Crystals that contain phosphorus, calculated minimum direct gaps

The 7 crystals that contain phosphorus in the table come with their minimum direct gaps. These are PBE results from CP2K. The crystal structures were relaxed beforehand with PBEsol. Mean atomic masses were not calculated. They were taken from the formulas.

```
crystal   structure  minimum direct gap (eV)  mean atomic mass (u)
P2Te2O9          Cc                      3.7                  35.5
Rb2AgPO4     P2_1/m                      2.3                  46.7
Ga3P2N           Cc                      1.1                  47.5
AlGaInP3     C222_1                      1.7                  50.7
Ga3In2P5        R3m                      0.8                  59.4
K4HgP2         R-3m                      1.2                  59.8
In2AsP        I-42d                      0.2                  83.9
```

Of all entries, P2Te2O9 has the largest minimum direct gap, 3.7 eV. In2AsP has the smallest one, 0.2 eV. Where the minimum direct gap is larger, the mean atomic mass is usually lower. AlGaInP3 breaks the pattern when set beside Ga3P2N. Its minimum direct gap is larger (1.7 eV against 1.1 eV). Its mean atomic mass, however, is higher (50.7 u against 47.5 u). The mean minimum direct gap is 0.9 eV for the 3 crystals that contain indium. It is 2.1 eV for all other entries.